Collected below are the change in volume per atom, gap between filled and empty levels and distance to the site's neighbours of 6 point defects in crystals that contain tantalum, obtained from HSE06 calculations carried out with VASP 6.6.1.

\begin{tabular}{lrrrrr}
\hline
crystal & crystal structure & defect & change in volume (\%) & gap between filled and empty levels (eV) & mean distance to neighbours (Å) \\
\hline
Ta2O5 & Pmmn & 25\% Cr & -3.6 & 2.1 & 1.92 \\
TaInO4 & P2/c & Zn-doped, cell of 24 atoms & -1.3 & 0.0 & 2.13 \\
Ba3SrTa2O9 & P6\_3/m & Se-doped, cell of 30 atoms & 3.1 & 3.4 & 2.80 \\
Ba5Ta4O15 & P-3m1 & H-doped, cell of 24 atoms & 0.3 & 0.0 & 2.01 \\
TaP & I4\_1md & 10\% Nb & 0.0 & 0.0 & 2.52 \\
Sr2TaAlO6 & Fm-3m & 16.7\% S & 29.5 & 5.1 & 2.54 \\
\hline
\end{tabular}

A larger distance to the site's neighbours generally goes along with a larger change in volume per atom in this table. A comparison of Zn-doped TaInO4 with H-doped Ba5Ta4O15 runs the other way. With 2.13 Å against 2.01 Å, the distance to the site's neighbours of Zn-doped TaInO4 is larger, while its change in volume per atom, -1.3 % against 0.3 %, is smaller. Of the crystals listed, Sr2TaAlO6 with 16.7% S has the largest change in volume per atom, at 29.5 %, and Ta2O5 with 25% Cr the smallest, at -3.6 %.